# Crystals that contain gallium: Young's modulus and transverse speed of sound

Below are Young's modulus and transverse speed of sound of 15 crystals that contain gallium. All values were calculated with MACE-MPA-0 in MACE 0.3.16.

```
crystal               Young's modulus (GPa)  transverse speed of sound (km/s)
ScGa2BiO6 (R3)                        149.5                               2.9
Sc2GaAsN4 (Pm)                         83.7                               2.7
Ga5Sb3N2 (C2)                          56.1                               1.9
Ga5As4P (I-4m2)                        93.2                               2.7
GaInAsN (Pc)                           70.6                               2.1
MgZn5Al3GaO12 (Cm)                    140.8                               3.3
AlGa7Pt4 (P-43m)                       50.8                               1.3
Na2AlGaSi4O12 (C2)                    177.4                               4.5
La4AlGa3O12 (R-3)                     219.4                               3.5
Al2Ga3InSb6 (P31m)                     62.1                               2.2
Zn4AlGaO7 (P6_3/mmc)                  133.9                               3.1
La2TiGaO6 (P4/mmm)                    223.9                               3.6
MgAlGa3CdSe8 (R3m)                     53.6                               2.0
Sc2GaAuGe2 (Pmm2)                      77.5                               2.0
GaAgSe2 (I-42d)                        42.5                               1.7
```

A higher transverse speed of sound generally goes with a higher Young's modulus here, though not in every case. One exception: the transverse speed of sound of Al2Ga3InSb6 is higher than that of Sc2GaAuGe2, 2.2 km/s against 2.0 km/s, yet its Young's modulus, 62.1 GPa, is lower than 77.5 GPa. The Young's modulus of La2TiGaO6, 223.9 GPa, is the highest in the table. That of GaAgSe2, 42.5 GPa, is the lowest. The 6 crystals that contain oxygen have a mean Young's modulus of 174.2 GPa, the rest 65.6 GPa.